### Summary of bulk modulus, elastic constant C11 and mean nearest-neighbour distance across crystals of two elements

The table lists bulk modulus, elastic constant C11 and mean nearest-neighbour distance for 9 crystals of two elements, calculated with PW91 in GPAW.

```
crystal             bulk modulus (GPa)  C11 (GPa)  mean nearest-neighbour distance (Å)
CdSe (wurtzite)                   45.9      66.94                               2.6737
InN (zinc blende)                124.1     162.60                               2.1799
BAs (zinc blende)                132.6     268.14                               2.0845
NiSi2 (fluorite)                 142.5     178.19                               2.3622
YPb3 (Cu3Au type)                 50.2      54.59                               3.4530
InAs (zinc blende)                50.1      72.34                               2.6732
AlSb (zinc blende)                50.2      77.44                               2.6890
ZnS (zinc blende)                 70.7      98.21                               2.3540
CdTe (wurtzite)                   36.2      55.33                               2.8529
```

In most cases a higher elastic constant C11 comes with a smaller mean nearest-neighbour distance. NiSi2 and InN run against this: NiSi2 has the higher elastic constant C11 (178.19 GPa against 162.60 GPa), yet its mean nearest-neighbour distance is larger, 2.3622 Å against 2.1799 Å.